Minimum direct gap, surface energy and ionisation energy of films that contain boron

Below are 9 films that contain boron with their minimum direct gap, surface energy and ionisation energy. Each value was calculated in the unnamed plane-wave code with r2SCAN.

```
crystal,crystal structure,film,minimum direct gap (eV),surface energy (J/m²),ionisation energy (eV)
CuBSe2(110),I-42d,7.4 Å,1.4,0.3,5.233
Ga2InB2Sb5(11-20),R3m,8.2 Å,0.6,0.4,4.726
In2BAs3(100),Imm2,3.9 Å,1.7,0.4,5.228
AlBSb2(11-20),R3m,4.0 Å,1.3,0.5,5.376
Ga2BSbAs2(11-20),P3m1,3.9 Å,1.8,0.6,5.355
Sr2MgB2O6(100),C2/m,11.8 Å,3.9,1.1,4.592
AlCu2BS4(100),I-4,7.6 Å,1.7,1.2,5.693
BP(11-20),wurtzite,9.5 Å,2.0,1.7,5.698
BN(11-20),wurtzite,12.8 Å,4.9,2.4,6.913
```

BN(11-20) has the highest surface energy in the table, 2.4 J/m². CuBSe2(110) has the lowest surface energy, 0.3 J/m². Crystals with a larger minimum direct gap mostly have a higher surface energy as well. There are exceptions. The trend does not hold for CuBSe2(110) and Ga2InB2Sb5(11-20). Minimum direct gap: 1.4 eV for CuBSe2(110), 0.6 eV for Ga2InB2Sb5(11-20). Surface energy: 0.3 J/m² for CuBSe2(110), 0.4 J/m² for Ga2InB2Sb5(11-20). So CuBSe2(110) has the larger minimum direct gap, but its surface energy is lower. 3 crystals in the table contain antimony. Their mean surface energy is 0.5 J/m², against 1.2 J/m² for the rest.